Calculated values of transverse speed of sound and maximum zone-centre phonon frequency without LO shift for crystals that contain tantalum

We report the transverse speed of sound and maximum zone-centre phonon frequency without LO shift of 16 crystals that contain tantalum. Each value was calculated with r2SCAN, as implemented in the unnamed plane-wave code.

```
crystal     structure  transverse speed of sound (km/s)  max. phonon at Γ, no LO shift (cm⁻¹)
TaW7            P-4m2                              2.66                                   259
TaMo        CsCl type                              2.32                                   228
Ta2Al5Rh       P4/mmm                              3.22                                   350
Ta2PtW         P4/mmm                              2.18                                   189
TaNb2VC4        I-4m2                              4.89                                   673
TaNbV2C4       P4/mmm                              5.01                                   750
Zr2TaNbN4       P-6m2                              4.26                                   654
TaVRuW          F-43m                              2.78                                   283
TaIrO4           Cmmm                              2.36                                   752
Ta2Nb3           R-3m                              2.08                                   190
TiTaW2           Cmm2                              2.06                                   220
TiTaSi2Ge2       F222                              3.84                                   365
TiTaAlMo         P4mm                              3.00                                   315
TaVMoC2           R3m                              3.77                                   667
TaNbC            P3m1                              3.40                                   635
Li2TaNbO6          R3                              3.62                                   903
```

Crystals with a higher maximum zone-centre phonon frequency without LO shift tend to have a higher transverse speed of sound as well. Compared with TiTaSi2Ge2, TaIrO4 has a higher maximum zone-centre phonon frequency without LO shift (752 cm⁻¹ against 365 cm⁻¹) but a lower transverse speed of sound (2.36 km/s against 3.84 km/s), contrary to the trend. The transverse speed of sound spans from 2.06 km/s for TiTaW2 to 5.01 km/s for TaNbV2C4. Calculations of this kind do not show whether all of these crystals can be made, and some exist only on paper.